**Overview of effective hole mass, minimum direct gap and effective electron mass in crystals that contain tin**

The table below lists the effective hole mass, minimum direct gap and effective electron mass of 13 crystals that contain tin, all calculated with LDA in GPAW 26.7.0. The structures used here were relaxed beforehand with r2SCAN.

| crystal | structure | hole mass (mₑ) | minimum direct gap (eV) | electron mass (mₑ) |
|---|---|---|---|---|
| CdSi2SnO6 | C2/c | 1.309 | 3.041 | 1.695 |
| HfSnO4 | Pmma | 3.796 | 3.008 | 0.778 |
| CsSnF3 | R3c | 1.257 | 3.640 | 0.713 |
| Si2GeSnO8 | C2 | 3.263 | 3.336 | 0.594 |
| Li2SnTeO6 | R3 | 2.380 | 2.142 | 0.480 |
| HfSnO4 | P-42_1m | 1.700 | 2.547 | 0.401 |
| Mg2GeSnO6 | Cc | 4.411 | 2.194 | 0.351 |
| CdSnS2 | P-4m2 | 0.773 | 0.794 | 0.340 |
| Si2GeSnO8 | P-1 | 1.337 | 2.534 | 0.329 |
| SnSiO4 | P-42_1m | 1.493 | 2.068 | 0.290 |
| GeSnN2 | Ima2 | 0.622 | 1.574 | 0.266 |
| SiSn3O8 | R-3 | 2.177 | 1.410 | 0.181 |
| Cd4SiSnO8 | P2/m | 5.789 | 0.711 | 0.160 |

Crystals with a larger minimum direct gap tend to have a larger effective electron mass as well, though not in every case. One exception is CsSnF3. Its minimum direct gap is larger than that of CdSi2SnO6 (3.640 eV against 3.041 eV), yet its effective electron mass is smaller (0.713 mₑ against 1.695 mₑ). If you sort by effective electron mass, CdSi2SnO6 comes out on top with 1.695 mₑ, while Cd4SiSnO8 sits at the bottom with 0.160 mₑ.

These calculations cover properties, not whether a crystal can be made, and some of the crystals listed are purely hypothetical.